Listed below are the density and volume per atom of 11 crystals of space group P3m1, as calculated using Stillinger-Weber and the LAMMPS code. The values of the mean atomic mass derive from the formula of each crystal, not from the calculations.

| crystal | density (g/cm³) | mean atomic mass (u) | volume per atom (Å³) |
|---|---|---|---|
| Zn4CdS5 | 4.280 | 53.4 | 20.725 |
| Zn2SeS | 4.685 | 60.4 | 21.425 |
| Zn6Cd2Se3S5 | 4.779 | 63.4 | 22.026 |
| Zn2Cd2SeS3 | 4.847 | 66.3 | 22.728 |
| Zn3HgSeS3 | 5.421 | 71.5 | 21.895 |
| ZnCd2TeSe2 | 5.703 | 96.0 | 27.942 |
| Cd3TeSeS | 5.568 | 96.0 | 28.625 |
| ZnCdTeSe | 5.732 | 96.1 | 27.836 |
| Zn2HgTe3 | 6.579 | 119.0 | 30.040 |
| Hg3Se2S | 8.096 | 132.0 | 27.068 |
| Cd3Hg3Te4Se2 | 7.022 | 133.9 | 31.674 |

For most of the crystals, a higher mean atomic mass goes together with a larger volume per atom. One departure from the trend involves Hg3Se2S and Cd3TeSeS: Hg3Se2S has the higher mean atomic mass of the two (132.0 u versus 96.0 u) but the smaller volume per atom (27.068 Å³ versus 28.625 Å³). Those 5 crystals that contain tellurium show a mean volume per atom of 29.223 Å³, whereas the others show 22.645 Å³.